**A comparison of band gap and effective hole mass in crystals of three elements**

Calculations with PW91 in Quantum ESPRESSO provided the band gap and effective hole mass of 8 crystals of three elements, which are presented in the following table. The crystal structures used in these calculations had previously been relaxed with PBE.

| crystal | structure | band gap (eV) | hole mass (mₑ) |
|---|---|---|---|
| Al2SbAs | R3m | 0.4 | 0.2 |
| Si4PbC5 | R3m | 0.5 | 0.6 |
| La4Te3N2 | Pnnm | 0.7 | 0.7 |
| Si4SnC5 | R3m | 1.1 | 0.6 |
| La4S3N2 | Pnnm | 1.2 | 1.2 |
| Al3As2P | Imm2 | 1.5 | 0.3 |
| TiSn3O8 | I-42m | 1.7 | 2.1 |
| Hf3TiO8 | I-42m | 3.4 | 1.7 |

TiSn3O8 shows the largest effective hole mass in the set, 2.1 mₑ, while the smallest effective hole mass, 0.2 mₑ, is found for Al2SbAs. A positive relation between effective hole mass and band gap is apparent. Crystals whose effective hole mass is larger generally have a larger band gap, though not in every case. An exception is La4Te3N2. Its effective hole mass (0.7 mₑ) is larger than that of Al3As2P (0.3 mₑ), yet its band gap, 0.7 eV, is smaller than the 1.5 eV of Al3As2P.